### Films with (001) faces: ionisation energy and band gap

Listed here are 7 films with (001) faces with their ionisation energy and band gap. All values were calculated with r2SCAN+SOC in the unnamed plane-wave code. All calculations use structures relaxed beforehand with PBE.

| crystal | crystal structure | film | ionisation energy (eV) | band gap (eV) |
|---|---|---|---|---|
| WPbO4(001) | I4_1/a | 12.3 Å | 7.666 | 3.4 |
| HfO2(001) | P2_1/c | 13.2 Å | 7.383 | 4.3 |
| TlBr(001) | rock salt | 6.8 Å | 5.780 | 3.2 |
| MgTe(001) | – | 12 Å, Te at the surface | 5.094 | 1.1 |
| Mg2TeSe(001) | – | 12 Å, Se at the surface | 4.849 | 1.4 |
| Sn(001) | diamond | 11.6 Å, H-capped | 4.809 | 0.5 |
| Mg2TeS(001) | – | 12 Å, S at the surface | 4.653 | 1.5 |

Crystals with a larger band gap mostly have a higher ionisation energy as well. This does not hold for Mg2TeS(001) and MgTe(001). The band gap of Mg2TeS(001) is larger (1.5 eV against 1.1 eV), while its ionisation energy is lower (4.653 eV against 5.094 eV). Among these crystals, the highest ionisation energy belongs to WPbO4(001), at 7.666 eV, and the lowest to Mg2TeS(001), at 4.653 eV. The 3 crystals that contain tellurium have a mean ionisation energy of 4.865 eV, while the others average 6.410 eV.